**Computed Poisson's ratio, mean nearest-neighbour distance and formation energy for crystals of space group Amm2**

Table 1 lists the Poisson's ratio, mean nearest-neighbour distance and formation energy of 10 crystals of space group Amm2, calculated at the MACE-MPA-0 level with MACE 0.3.16.

| crystal | Poisson's ratio | mean nearest-neighbour distance (Å) | formation energy (eV/atom) |
|---|---|---|---|
| La2CdSi | 0.292 | 3.006 | −0.467 |
| Ag8SbAs3 | 0.425 | 2.803 | 0.094 |
| Co2Cu3AgSn2 | 0.344 | 2.619 | 0.117 |
| ScMnCo | 0.330 | 2.516 | −0.277 |
| NiIrGe | 0.390 | 2.380 | −0.164 |
| WMo4C5 | 0.310 | 2.189 | −0.091 |
| TaMo2CN2 | 0.324 | 2.184 | −0.469 |
| MgHf4ZnO10 | 0.312 | 2.031 | −3.305 |
| MgZn2CdO4 | 0.373 | 2.016 | −1.719 |
| ZrTi3N4O2 | 0.389 | 1.914 | −2.054 |

For these crystals, knowing the Poisson's ratio gives little indication of the formation energy. The Poisson's ratio hardly distinguishes NiIrGe (0.390) from ZrTi3N4O2 (0.389), but the formation energy does, at −0.164 eV/atom and −2.054 eV/atom.